Results: surface energy and mean nearest-neighbour distance of films that contain oxygen

This section reports the surface energy and mean nearest-neighbour distance of 9 films that contain oxygen. The values were calculated with SevenNet, using SevenNet-l3i5+D3(BJ).

```
crystal	crystal structure	film	surface energy (J/m²)	mean nearest-neighbour distance (Å)
KSbO3(10-11)	R-3	13.6 Å	0.91	2.11
In2O3(0001)	R-3c	4.8 Å	1.33	2.05
ZrHfO4(110)	I4_1/a	3.6 Å	1.16	2.01
Mg4ZnO5(100)	C2/m	4.3 Å	3.26	1.89
KSrCO3F(11-20)	P-6m2	10.5 Å	0.56	1.83
AlAgO2(010)	Pna2_1	3.4 Å	1.52	1.83
SiGeO4(010)	Pmn2_1	17.3 Å	1.06	1.81
CdSiO3(100)	C2/m	20.2 Å	0.35	1.76
SiO2(100)	rutile	6.3 Å	1.55	1.73
```

The mean nearest-neighbour distances range from 1.73 Å for SiO2(100) to 2.11 Å for KSbO3(10-11). No tendency linking the surface energy to the mean nearest-neighbour distance could be identified from these data.